**Calculated density of states near the Fermi level and mean nearest-neighbour distance of single layers**

This table collects calculated density of states near the Fermi level and mean nearest-neighbour distance for 8 single layers, obtained with RPBE in VASP 6.6.1.

```
crystal	DOS within 0.2 eV of the Fermi level (states/eV per atom)	mean nearest-neighbour distance (Å)
TiSeS	0.2	2.49
Ge	0.2	2.39
SnTeS	0.7	2.85
NbSnSe4	0.5	2.66
ReTeSe	0.7	2.60
SnTeSe	0.8	2.92
Nb2TeS3	0.9	2.55
NbSnS4	0.5	2.53
```

A higher density of states near the Fermi level mostly goes with a larger mean nearest-neighbour distance in this table. The tendency does not hold for Nb2TeS3 and SnTeS. Although Nb2TeS3 has a higher density of states near the Fermi level, 0.9 states/eV per atom against 0.7 states/eV per atom, its mean nearest-neighbour distance of 2.55 Å is smaller than the 2.85 Å of SnTeS. The 4 crystals that contain tellurium have a mean density of states near the Fermi level of 0.8 states/eV per atom. The others have a mean density of states near the Fermi level of 0.3 states/eV per atom.